This table lists the maximum atomic spin moment and volume per atom of 6 crystals of two elements. The values were calculated with LDA in CP2K 2026.2.

| crystal | max. spin moment of an atom (μB) | volume per atom (Å³) |
|---|---|---|
| NiO (rock salt) | 0.00 | 8.3 |
| V2O3 (R-3c) | 1.01 | 9.1 |
| CrN (rock salt) | 1.89 | 8.1 |
| MnZn3 (P4/mmm) | 2.89 | 12.6 |
| MnAs (rock salt) | 3.76 | 15.9 |
| MnSe (NiAs type) | 4.14 | 17.3 |

The volume per atom and the maximum atomic spin moment seem to rise together. There may be exceptions to this. Comparing NiO and CrN shows an exception. The volume per atom is larger for NiO (8.3 Å³) than for CrN (8.1 Å³). The maximum atomic spin moment, however, is smaller for NiO (0.00 μB) than for CrN (1.89 μB). The volume per atom ranges from 8.1 Å³ for CrN to 17.3 Å³ for MnSe. The mean volume per atom differs between two groups. It is 15.3 Å³ for the 3 crystals that contain manganese. It is 8.5 Å³ for the others.

We should note a known trend. LDA tends to underestimate volumes slightly. This makes the densities slightly too high.